The following table summarises density and lattice parameter a for 10 crystals of space group Cmmm that contain oxygen. The values were computed in SIESTA at the vdW-DF-C09 level. Unlike the other values, the mean atomic mass was not calculated but taken from the formula.

```
crystal,density (g/cm³),a (Å),mean atomic mass (u)
SiGeO4,5.18,6.086,27.5
VCoO4,5.31,6.172,29.0
TiSO,3.79,6.525,32.0
Ba2SrSn3O9,6.73,5.857,57.5
VGaO4,5.13,6.308,30.8
TiNbO4,5.12,6.629,34.1
GeSnO4,6.34,6.490,42.6
Ba2SrNb3O9,6.45,5.762,52.3
Ba2SrHf3O9,8.08,5.868,69.4
VInO4,5.58,6.624,38.3
```

On the whole, the density is lower where the lattice parameter a is larger, although the tendency is not strict. An exception is seen for GeSnO4 and SiGeO4: GeSnO4 has the larger lattice parameter a of the two (6.490 Å against 6.086 Å), yet its density is higher (6.34 g/cm³ against 5.18 g/cm³). If the table is divided, the 3 crystals that contain strontium give a mean lattice parameter a of 5.829 Å, and the others give 6.405 Å. The lattice parameter a is largest for TiNbO4, with 6.629 Å, and smallest for Ba2SrNb3O9, with 5.762 Å. Whether each of these crystals can actually be made is not established by such calculations, and some exist only on paper.